Crystals of three elements: bulk modulus, longitudinal speed of sound and Poisson's ratio

The 12 crystals of three elements in the table are listed with their bulk modulus, longitudinal speed of sound and Poisson's ratio. These were obtained from calculations with PET-OMat-S in UPET.

| crystal | bulk modulus (GPa) | longitudinal speed of sound (km/s) | Poisson's ratio |
|---|---|---|---|
| ScZnSi (P-6m2) | 75 | 5.470 | 0.252 |
| Ag3PTe4 (I-42m) | 40 | 3.113 | 0.371 |
| TiCoN2 (P3m1) | 222 | 7.299 | 0.376 |
| CsCaCl3 (cubic perovskite) | 24 | 3.835 | 0.265 |
| CdCu2O3 (P3m1) | 110 | 4.647 | 0.435 |
| WSiC2 (R3m) | 216 | 6.206 | 0.336 |
| LaTiGa4 (P6/mmm) | 76 | 4.386 | 0.288 |
| MnCoNi2 (P3m1) | 146 | 5.449 | 0.247 |
| LiMnAs (P4/nmm) | 64 | 4.681 | 0.265 |
| TaSi5C6 (P31m) | 198 | 8.728 | 0.227 |
| CoCuAg2 (P-6m2) | 118 | 4.173 | 0.360 |
| CrMoSb4 (P2/m) | 53 | 3.639 | 0.233 |

No clear connection between the Poisson's ratio and the longitudinal speed of sound can be seen here. For Ag3PTe4, the Poisson's ratio is 0.371 and the longitudinal speed of sound is 3.113 km/s. For TiCoN2, these are 0.376 and 7.299 km/s. The Poisson's ratio is nearly the same, the longitudinal speed of sound clearly is not.